## Palladium-doped crystals, calculated density of states near the Fermi level and change in volume per atom

Each row gives density of states near the Fermi level and change in volume per atom for one of 12 palladium-doped crystals. The numbers were calculated with PBEsol, using Quantum ESPRESSO.

| crystal | crystal structure | defect | DOS within 0.4 eV of the Fermi level (states/eV per atom) | change in volume (%) |
|---|---|---|---|---|
| Pt2Si | I4/mmm | Pd-doped, cell of 24 atoms | 0.3 | −0.09 |
| Al2CoRu | R-3m | Pd-doped, cell of 32 atoms | 0.6 | 1.20 |
| Fe7Co | Im-3m | Pd-doped, cell of 32 atoms | 0.8 | 1.96 |
| Ni4As3Se5 | R3 | Pd-doped, cell of 24 atoms | 0.5 | 2.03 |
| YAgAu4 | F-43m | Pd-doped, cell of 24 atoms | 0.5 | −0.62 |
| YCo2B2 | I4/mmm | Pd-doped, cell of 25 atoms | 0.4 | 1.84 |
| AlNi | CsCl type | Pd-doped, cell of 32 atoms | 0.5 | 0.54 |
| NiPtSi | half-Heusler | Pd-doped, cell of 24 atoms | 0.4 | −0.07 |
| Pt | fcc | Pd-doped, cell of 27 atoms | 1.5 | −0.12 |
| CuPt | R-3m | Pd-doped, cell of 32 atoms | 0.5 | −0.06 |
| Ni | fcc | Pd-doped, cell of 27 atoms | 1.5 | 1.68 |
| MnAl2Ni3 | P4/mmm | Pd-doped, cell of 24 atoms | 0.6 | 1.75 |

Sorting by change in volume per atom does not bring any clear order into the density of states near the Fermi level. Pd-doped Ni4As3Se5 has the largest change in volume per atom here (2.03 %). Pd-doped YAgAu4 has the smallest (−0.62 %). Averaged over the 4 crystals that contain platinum, the change in volume per atom is −0.08 %. For the rest it is 1.30 %.